The mean nearest-neighbour distance and surface energy of films that contain rhodium

Calculations with PET-OMat-S in UPET 0.3.1 give the mean nearest-neighbour distance and surface energy for each of the 17 films that contain rhodium in the table.

```
crystal         crystal structure    film  mean nearest-neighbour distance (Å)  surface energy (J/m²)
RhRu2(001)                   Cmcm   6.4 Å                               2.5919                    2.5
Rh5Ru(100)                   C2/m  17.0 Å                               2.6564                    2.4
FeNiRh2(11-20)              P-6m2   5.2 Å                               2.4882                    2.3
RhB(10-10)              NiAs type   5.8 Å                               2.0386                    2.2
Al2RhRu(110)               P4/mmm   8.4 Å                               2.5665                    2.0
MnRh(110)               CsCl type  16.9 Å                               2.5957                    1.9
PtRh(10-10)                  R-3m   4.7 Å                               2.5906                    1.9
Al2CoRh(110)               P4/mmm   6.2 Å                               2.4844                    1.9
Al3Rh2Ir(001)                C2/m  19.0 Å                               2.5595                    1.7
Rh3Si2(0001)                P-3m1  10.1 Å                               2.4079                    1.7
AlCo2Rh(110)                 Pmmm   6.3 Å                               2.4706                    1.6
AlAgRhRu(110)               F-43m   4.4 Å                               2.5789                    1.4
Al4CoRh(11-20)               R-3m   8.1 Å                               2.4096                    1.4
LaInRh2Sb(100)               I4mm   6.6 Å                               2.6417                    1.0
LaRh2As2(100)              P4/nmm   6.5 Å                               2.5828                    0.9
RhSn(001)                   P2_13   7.7 Å                               2.6688                    0.9
LaRhGe3(100)                 I4mm   4.4 Å                               2.6214                    0.9
```

The largest mean nearest-neighbour distance belongs to RhSn(001), at 2.6688 Å. The smallest mean nearest-neighbour distance belongs to RhB(10-10), at 2.0386 Å. Sorting the crystals by mean nearest-neighbour distance leaves the surface energy without any clear order, so the two appear unrelated in this set. The mean nearest-neighbour distance of FeNiRh2(11-20) (2.4882 Å) is close to that of AlCo2Rh(110) (2.4706 Å). Their surface energy, however, differs clearly, at 2.3 J/m² against 1.6 J/m².